### Table of minimum direct gaps for crystals that contain aluminium

Calculated values of the minimum direct gaps for 8 crystals that contain aluminium are collected in the table. The calculations used QSGW in VASP 6.6.1. Structures were not relaxed with the method used here but earlier, with r2SCAN. The mean atomic mass follows from the chemical formula alone and did not need any calculation.

| crystal | mean atomic mass (u) | minimum direct gap (eV) |
|---|---|---|
| HfAl2Ru (F-43m) | 83.4 | 0.25 |
| AlInSbAs (P3m1) | 84.6 | 0.94 |
| ZrAl2PbO6 (R32) | 44.8 | 5.08 |
| Ba2TaAlO6 (Fm-3m) | 57.9 | 6.33 |
| LaAlO3 (R-3c) | 42.8 | 6.42 |
| Sr2TaAlO6 (Fm-3m) | 47.9 | 6.60 |
| Ca2TaAlO6 (Fm-3m) | 38.4 | 6.71 |
| LaScAl2O6 (P-3m1) | 33.4 | 6.93 |

Of all the crystals listed, LaScAl2O6 has the largest minimum direct gap (6.93 eV) and HfAl2Ru the smallest (0.25 eV). In most cases, a crystal with a larger minimum direct gap has a lower mean atomic mass. Against this tendency, AlInSbAs has a larger minimum direct gap than HfAl2Ru (0.94 eV against 0.25 eV) and still a higher mean atomic mass (84.6 u against 83.4 u). For Ca2TaAlO6 6.71 eV, Sr2TaAlO6 6.60 eV, Ba2TaAlO6 6.33 eV, where a single element moves down its group, the minimum direct gap falls every time. Splitting the table, the 3 crystals that contain tantalum give a mean minimum direct gap of 6.55 eV and the remaining ones 3.92 eV.